Listing of lattice parameter a and Fermi velocity for crystals with the rock-salt structure

Runs with TPSS in VASP give the lattice parameter a and Fermi velocity of 8 crystals with the rock-salt structure shown below.

```
crystal   a (Å)  mean Fermi velocity (×10⁵ m/s)
TiN      4.2467                           7.068
FeO      4.2821                           3.088
TaB      4.5829                           6.248
ZrB      4.8967                           6.438
TiP      4.9765                           5.133
NiSb     5.2099                           8.886
ScS      5.2112                           7.380
TbSe     5.8201                           0.829
```

The lattice parameter a is largest for TbSe, at 5.8201 Å, and smallest for TiN, at 4.2467 Å. Knowing the lattice parameter a of a crystal here says little about its Fermi velocity.